I calculated the mean nearest-neighbour distance and surface energy of 11 films with (11-20) faces with PET-OMat-S+D3(BJ) in UPET 0.3.1, and the table below lists the results.

| crystal | crystal structure | film | mean nearest-neighbour distance (Å) | surface energy (J/m²) |
|---|---|---|---|---|
| RbKCl2(11-20) | R-3m | 6.8 Å | 3.1432 | 0.340 |
| CdTe(11-20) | wurtzite | 11.7 Å | 2.7999 | 0.328 |
| GaSb(11-20) | wurtzite | 10.8 Å | 2.6505 | 0.619 |
| ZnTe(11-20) | wurtzite | 10.7 Å | 2.6097 | 0.418 |
| GaInAs2(11-20) | P3m1 | 6.2 Å | 2.5074 | 0.644 |
| MgZnSe2(11-20) | P3m1 | 6.1 Å | 2.4505 | 0.551 |
| GaInAsP(11-20) | R3m | 6.2 Å | 2.4246 | 0.820 |
| CaBe2As2(11-20) | P-3m1 | 7.7 Å | 2.3552 | 0.986 |
| Y3AlN4(11-20) | R-3m | 6.7 Å | 2.0971 | 2.070 |
| Sc3AlN4(11-20) | R-3m | 4.7 Å | 2.0829 | 3.379 |
| GaAlN2(11-20) | P3m1 | 9.5 Å | 1.8682 | 2.388 |

The surface energy runs from 0.328 J/m² for CdTe(11-20) up to 3.379 J/m² for Sc3AlN4(11-20). Crystals with a larger mean nearest-neighbour distance mostly have a lower surface energy, though not in every case. I note RbKCl2(11-20) as an exception. Against CdTe(11-20), it has the larger mean nearest-neighbour distance (3.1432 Å against 2.7999 Å), while its surface energy is higher (0.340 J/m² against 0.328 J/m²). Taking only the 3 crystals that contain aluminium, I get a mean surface energy of 2.612 J/m². The others give 0.588 J/m². Y3AlN4(11-20) and Sc3AlN4(11-20) have nearly the same mean nearest-neighbour distance (2.0971 Å and 2.0829 Å), but clearly different surface energies (2.070 J/m² and 3.379 J/m²).